## Comparing minimum direct gaps in crystals that contain sulfur

We calculated the minimum direct gaps of 11 crystals that contain sulfur with LDA, using Quantum ESPRESSO 7.5. The results are shown in the table below. The crystal structures used here were relaxed beforehand with a different method, PBE. We should keep in mind that the mean atomic mass is not a calculated result. It is simply read off from the formula.

| crystal | structure | mean atomic mass (u) | minimum direct gap (eV) |
|---|---|---|---|
| Li8SeS3 | Pm-3m | 19.22 | 2.88 |
| Na8SeS3 | Pm-3m | 29.92 | 2.07 |
| Na4SeS | Amm2 | 33.83 | 1.13 |
| AlCuS2 | I-42d | 38.66 | 1.48 |
| K8SeS3 | Pm-3m | 40.66 | 1.98 |
| Al2SeS | Pmn2_1 | 41.25 | 1.63 |
| Na5AuSO2 | P4/mmm | 41.78 | 2.09 |
| LaCuSO | P4/nmm | 62.63 | 1.61 |
| Hf4SeS7 | R3m | 84.78 | 0.47 |
| ZnCd2Te2S | Cm | 96.24 | 0.36 |
| Pb5Te3SeS | I4mm | 152.98 | 0.46 |

In this table, a higher mean atomic mass mostly comes with a smaller minimum direct gap. We should read this as a tendency, since not every pair of crystals follows it. Na5AuSO2 does not follow this pattern. Its mean atomic mass of 41.78 u is higher than the 33.83 u of Na4SeS, yet its minimum direct gap, 2.09 eV, is larger than that of Na4SeS (1.13 eV).

Let us look at one more case that does not follow the pattern. For Al2SeS the mean atomic mass is 41.25 u and for AlCuS2 it is 38.66 u, so Al2SeS has the higher mean atomic mass. Even so, its minimum direct gap of 1.63 eV is larger than the value of 1.48 eV for AlCuS2. A simple series shows a clear trend. In Li8SeS3 2.88 eV, Na8SeS3 2.07 eV, K8SeS3 1.98 eV, one element is replaced by the next one down its group, and each replacement lowers the minimum direct gap.